## Table of shear modulus and Debye temperature for crystals of 5 elements

The shear modulus and Debye temperature given below were computed for 10 crystals of 5 elements at the PBEsol level, with Quantum ESPRESSO used for all runs.

```
crystal	shear modulus (GPa)	elastic Debye temperature (K)
KNaTaNbO6 (Pmmm)	115.75	640.0
BaSrNbAlO6 (F-43m)	108.38	609.6
BaSrTiSnO6 (F-43m)	101.56	567.1
BaSrHfTiO6 (F-43m)	106.03	548.4
NaLiTaNbO6 (R3)	67.97	500.9
Ba2SrAl3Si3H3 (R3)	41.52	406.0
CsKNaAlH6 (F-43m)	20.59	376.8
Ba3Al3SiGe2H3 (R3)	40.32	358.7
Ba2SrAl3Ge3H3 (R3)	40.27	358.3
Cs2AgBiI4Br2 (I4/mmm)	8.89	127.8
```

The lowest shear modulus is obtained for Cs2AgBiI4Br2 (8.89 GPa) and the highest shear modulus for KNaTaNbO6 (115.75 GPa). A higher Debye temperature mostly goes together with a higher shear modulus in this table. Exceptions exist, such as BaSrTiSnO6 compared with BaSrHfTiO6. The Debye temperature of BaSrTiSnO6 (567.1 K) is higher than that of BaSrHfTiO6 (548.4 K), but its shear modulus (101.56 GPa) is lower than 106.03 GPa. Averaged over the 5 crystals that contain oxygen, the shear modulus comes to 99.94 GPa, while the other crystals give a mean of 30.32 GPa.